Results for films that contain fluorine: band gap, electron affinity and ionisation energy

The table lists band gap, electron affinity and ionisation energy for 15 films that contain fluorine. All values were calculated with PBE in CP2K. The structures were relaxed with PBEsol before these calculations.

| crystal | crystal structure | film | band gap (eV) | electron affinity (eV) | ionisation energy (eV) |
|---|---|---|---|---|---|
| CsReN2F2(001) | C2/c | 9.2 Å | 1.7 | 3.55 | 5.2 |
| Cs2NF(100) | Imm2 | 7.4 Å | 0.7 | 3.33 | 4.1 |
| SnF2(001) | P4_12_12 | 10.3 Å | 2.9 | 2.54 | 5.5 |
| TiInF4(110) | P-43m | 7.2 Å | 0.4 | 2.88 | 3.2 |
| LiVF4(110) | I4_1/a | 6.9 Å | 1.0 | 4.07 | 5.0 |
| BaSrI2F2(010) | P2_1/m | 9.1 Å | 4.2 | 1.70 | 5.9 |
| Na4H3F(110) | P4/mmm | 4.7 Å | 3.5 | 0.78 | 4.3 |
| CsRbNiF6(110) | F-43m | 6.1 Å | 1.9 | 5.52 | 7.4 |
| AlF3(10-10) | R-3c | 5.7 Å | 6.0 | 3.98 | 9.9 |
| BaZnAsF(100) | P4/nmm | 6.3 Å | 0.7 | 2.82 | 3.5 |
| Rb2NiF6(110) | Fm-3m | 8.9 Å | 1.5 | 6.28 | 7.8 |
| LuF3(10-10) | P-3m1 | 13.4 Å | 6.9 | 2.02 | 8.9 |
| CsRbTiF6(11-20) | P3m1 | 12.1 Å | 4.5 | 3.21 | 7.7 |
| MgCoF4(010) | Cmmm | 6.6 Å | 0.8 | 4.80 | 5.6 |
| CaHfO2F2(11-20) | R3m | 7.4 Å | 4.3 | 1.36 | 5.6 |

- Most pairs of crystals follow one pattern. The one with the higher ionisation energy also has the larger band gap.
- This does not hold for Rb2NiF6(110) and CaHfO2F2(11-20). Rb2NiF6(110) has the higher ionisation energy of the two, 7.8 eV against 5.6 eV. Its band gap of 1.5 eV is smaller than the 4.3 eV of CaHfO2F2(11-20).
- MgCoF4(010) and Na4H3F(110) break the tendency too. MgCoF4(010) has the higher ionisation energy, 5.6 eV against 4.3 eV. Yet its band gap is smaller: 0.8 eV against 3.5 eV.
- The band gap ranges from 0.4 eV for TiInF4(110) to 6.9 eV for LuF3(10-10).